The table below lists the maximum atomic spin moment and density of states near the Fermi level of 14 crystals that contain oxygen, calculated with PBE in VASP 6.6.1. All calculations used structures that had previously been relaxed with PBEsol.

| crystal | structure | max. spin moment of an atom (μB) | DOS within 0.2 eV of the Fermi level (states/eV per atom) |
|---|---|---|---|
| TiFePb2O6 | P4/mmm | 2.7 | 0.182 |
| Ba2TaFeO6 | P4/mmm | 3.4 | 0.246 |
| Sr2ZrRuO6 | C2/m | 1.4 | 0.260 |
| Sr2HfRuO6 | I4/m | 1.4 | 0.268 |
| La2TiMnO6 | Fm-3m | 1.3 | 0.297 |
| NbFeSn2O6 | P4/mmm | 2.8 | 0.336 |
| Mg2TaFeO6 | Fm-3m | 0.9 | 0.340 |
| LaCrPO | P4/nmm | 2.1 | 0.343 |
| BaTi3O6 | P4/mmm | 1.5 | 0.364 |
| SrCdRuO4 | I4mm | 0.2 | 0.456 |
| SrRu2PbO6 | I-42m | 1.1 | 0.503 |
| BaCaRu2O6 | Pm | 1.1 | 0.510 |
| RuBiO3 | R3m | 0.4 | 0.561 |
| Sr2RhS2O2 | I4/mmm | 0.6 | 0.711 |

- The crystals Ba2TaFeO6 and SrCdRuO4 mark the two ends of the range in maximum atomic spin moment, with 3.4 μB and 0.2 μB, respectively.
- In general, the density of states near the Fermi level is lower where the maximum atomic spin moment is larger.
- A counterexample is provided by NbFeSn2O6 and Sr2ZrRuO6. The former has the larger maximum atomic spin moment, 2.8 μB as opposed to 1.4 μB, but the higher density of states near the Fermi level, 0.336 states/eV per atom as opposed to 0.260 states/eV per atom.
- The comparison between LaCrPO and La2TiMnO6 yields an additional exception, since LaCrPO combines the larger maximum atomic spin moment (2.1 μB versus 1.3 μB) with a density of states near the Fermi level that is higher than that of La2TiMnO6 (0.343 states/eV per atom versus 0.297 states/eV per atom).
- Averaged over the 4 crystals that contain iron, the maximum atomic spin moment is 2.5 μB. The average for the other crystals is 1.1 μB.